The volume per atom and density of 13 crystals of space group Cmmm were calculated with r2SCAN in the unnamed code and are gathered in the table that follows. The mean atomic mass in the table is not a calculated result but follows directly from the chemical formula.

```
crystal      volume per atom (Å³)  mean atomic mass (u)  density (g/cm³)
TaVS5                       31.60                    56            2.944
Cs2Sn2I3Br3                 43.96                   112            4.244
LiTi3O4                      9.09                    27            4.899
SrCaZr2O6                   13.59                    41            4.963
Al3Cu5                      12.47                    50            6.636
HfNb3O8                     12.05                    49            6.718
Nb3WO8                      11.62                    49            7.032
Al3NiRu2                    12.78                    57            7.399
Nb3Cu                       16.48                    86            8.624
ZrHf2Pb3O9                  14.24                    81            9.437
Co2IrSn3                    17.73                   111           10.397
TaWO4                       11.37                    71           10.438
TiW2                        15.90                   139           14.463
```

Sorting the table by volume per atom shows the mean atomic mass changing in the same direction in most cases, if not in all. Among the crystals that break the pattern are SrCaZr2O6 and TaWO4, where a larger volume per atom for SrCaZr2O6 (13.59 Å³ against 11.37 Å³) goes with a lower mean atomic mass (41 u against 71 u).

Separating out the 6 crystals that contain oxygen gives a mean volume per atom of 11.99 Å³ for that group and 21.56 Å³ for the remainder. The largest volume per atom in the set belongs to Cs2Sn2I3Br3 (43.96 Å³), and the smallest belongs to LiTi3O4 (9.09 Å³).

It should be kept in mind that calculations like these cannot tell whether all of the crystals are realisable, and some have never been made.